**Crystals of space group I4/mmm: density, elastic constant C12 and Debye temperature**

For 7 crystals of space group I4/mmm, the density, elastic constant C12 and Debye temperature below were calculated with PBEsol in GPAW.

\begin{tabular}{lrrr}
\hline
crystal & density (g/cm³) & C12 (GPa) & elastic Debye temperature (K) \\
\hline
TaSi2 & 9.08 & 151.55 & 544 \\
NbAs2 & 8.24 & 111.16 & 454 \\
TiMo2 & 8.66 & 107.13 & 442 \\
Cu2CN2 & 4.64 & 79.66 & 339 \\
In3AsP2 & 6.34 & 77.29 & 292 \\
Li3Pd & 3.65 & 21.12 & 236 \\
K2PtH4 & 3.74 & 11.58 & 196 \\
\hline
\end{tabular}

TaSi2 has the highest density in the table (9.08 g/cm³), and Li3Pd has the lowest (3.65 g/cm³). Crystals with a higher Debye temperature mostly have a higher density. NbAs2 runs against this: its Debye temperature is higher than that of TiMo2 (454 K against 442 K), but its density is lower (8.24 g/cm³ against 8.66 g/cm³).